Maximum atomic spin moment and shear modulus of crystals with the Heusler structure that contain tin

Listed here are 6 crystals with the Heusler structure that contain tin with their maximum atomic spin moment and shear modulus, all calculated at the PBE level using VASP.

```
crystal  max. spin moment of an atom (μB)  shear modulus (GPa)
Li2MnSn                               4.0                   23
MnRh2Sn                               3.8                   37
MnNi2Sn                               3.6                   39
FeRu2Sn                               3.1                   88
CoRu2Sn                               1.9                   67
TiCo2Sn                               1.1                   78
```

On the whole, the shear modulus is lower where the maximum atomic spin moment is larger. Not every pair fits. FeRu2Sn has a maximum atomic spin moment of 3.1 μB and CoRu2Sn one of 1.9 μB, yet the shear modulus of FeRu2Sn (88 GPa) is higher than that of CoRu2Sn (67 GPa). The 3 crystals that contain manganese have a mean shear modulus of 33 GPa, against 78 GPa for the rest.